Using VASP and LDA, we determined the formation energy, band gap and density of 11 crystals that contain strontium. The table summarizes these results.

| crystal | structure | formation energy (eV/atom) | band gap (eV) | density (g/cm³) |
|---|---|---|---|---|
| BaSrTi2O6 | Fm-3m | -3.5556 | 1.8 | 5.791 |
| Sr2LiLaTi4O12 | I4/mmm | -3.4969 | 1.9 | 5.155 |
| Sr2LuNbO6 | P4/mmm | -3.4425 | 0.3 | 6.590 |
| Sr2LaHfO6 | Fm-3m | -3.2130 | 0.0 | 6.279 |
| Sr2HfFeO6 | Fm-3m | -3.0983 | 0.0 | 7.237 |
| SrGeO3 | cubic perovskite | -2.6493 | 0.4 | 6.351 |
| Sr2GePbO6 | Fm-3m | -2.3165 | 0.0 | 7.156 |
| BaSrCuBrO2 | R-3m | -2.3010 | 2.4 | 4.832 |
| Sr2IBr3 | P-6m2 | -2.0927 | 2.9 | 3.303 |
| SrLiSb | Pnma | -1.0287 | 0.5 | 4.673 |
| SrLaAuSi3 | Amm2 | -0.7124 | 0.0 | 6.412 |

Crystals with a higher density mostly showed a smaller band gap. The tendency did not hold for Sr2LuNbO6 compared with Sr2LaHfO6: with a higher density (6.590 g/cm³ against 6.279 g/cm³), Sr2LuNbO6 had a larger band gap, 0.3 eV against 0.0 eV. The mean density was 6.174 g/cm³ among the 8 crystals that contain oxygen and 4.796 g/cm³ among the others. The highest density in the table was found for Sr2HfFeO6, at 7.237 g/cm³, and the lowest for Sr2IBr3, at 3.303 g/cm³.